Shear modulus, maximum zone-centre phonon frequency without LO shift, bulk modulus and formation energy across crystals of three elements

Using UPET and PET-OMat-S, the shear modulus, maximum zone-centre phonon frequency without LO shift, bulk modulus and formation energy were calculated for 12 crystals of three elements, as listed in the table below.

```json
[
  {"crystal": "VAgTe2", "structure": "R-3m", "shear modulus (GPa)": 8.2, "max. phonon at Γ, no LO shift (cm⁻¹)": 196.3, "bulk modulus (GPa)": 50, "formation energy (eV/atom)": -0.105},
  {"crystal": "YScGe", "structure": "I4/mmm", "shear modulus (GPa)": 43.9, "max. phonon at Γ, no LO shift (cm⁻¹)": 241.1, "bulk modulus (GPa)": 67, "formation energy (eV/atom)": -0.749},
  {"crystal": "GaNi6Bi", "structure": "Pmm2", "shear modulus (GPa)": 41.5, "max. phonon at Γ, no LO shift (cm⁻¹)": 254.7, "bulk modulus (GPa)": 157, "formation energy (eV/atom)": -0.027},
  {"crystal": "Ir2SiGe", "structure": "P2_1", "shear modulus (GPa)": 66.7, "max. phonon at Γ, no LO shift (cm⁻¹)": 307.0, "bulk modulus (GPa)": 210, "formation energy (eV/atom)": -0.353},
  {"crystal": "HfSnS4", "structure": "Imma", "shear modulus (GPa)": 24.4, "max. phonon at Γ, no LO shift (cm⁻¹)": 323.7, "bulk modulus (GPa)": 37, "formation energy (eV/atom)": -0.928},
  {"crystal": "NiRuSi4", "structure": "R-3m", "shear modulus (GPa)": 31.9, "max. phonon at Γ, no LO shift (cm⁻¹)": 344.0, "bulk modulus (GPa)": 150, "formation energy (eV/atom)": -0.333},
  {"crystal": "GaAlSb2", "structure": "P2/m", "shear modulus (GPa)": 24.9, "max. phonon at Γ, no LO shift (cm⁻¹)": 364.9, "bulk modulus (GPa)": 43, "formation energy (eV/atom)": -0.040},
  {"crystal": "Al5Co2Ru3", "structure": "Cmmm", "shear modulus (GPa)": 104.5, "max. phonon at Γ, no LO shift (cm⁻¹)": 377.7, "bulk modulus (GPa)": 185, "formation energy (eV/atom)": -0.619},
  {"crystal": "ZrNbSi2", "structure": "P2_1/m", "shear modulus (GPa)": 96.6, "max. phonon at Γ, no LO shift (cm⁻¹)": 417.0, "bulk modulus (GPa)": 160, "formation energy (eV/atom)": -0.755},
  {"crystal": "TiW5N6", "structure": "C2/m", "shear modulus (GPa)": 94.0, "max. phonon at Γ, no LO shift (cm⁻¹)": 672.3, "bulk modulus (GPa)": 282, "formation energy (eV/atom)": -0.279},
  {"crystal": "Nb3W3C5", "structure": "Cm", "shear modulus (GPa)": 141.4, "max. phonon at Γ, no LO shift (cm⁻¹)": 706.8, "bulk modulus (GPa)": 211, "formation energy (eV/atom)": -0.220},
  {"crystal": "CaMgB8", "structure": "Pmn2_1", "shear modulus (GPa)": 120.9, "max. phonon at Γ, no LO shift (cm⁻¹)": 1090.9, "bulk modulus (GPa)": 149, "formation energy (eV/atom)": -0.181}
]
```

Knowing the shear modulus of a crystal in this table tells you little about its formation energy. GaNi6Bi has the highest formation energy in the table, at -0.027 eV/atom, and HfSnS4 the lowest, at -0.928 eV/atom.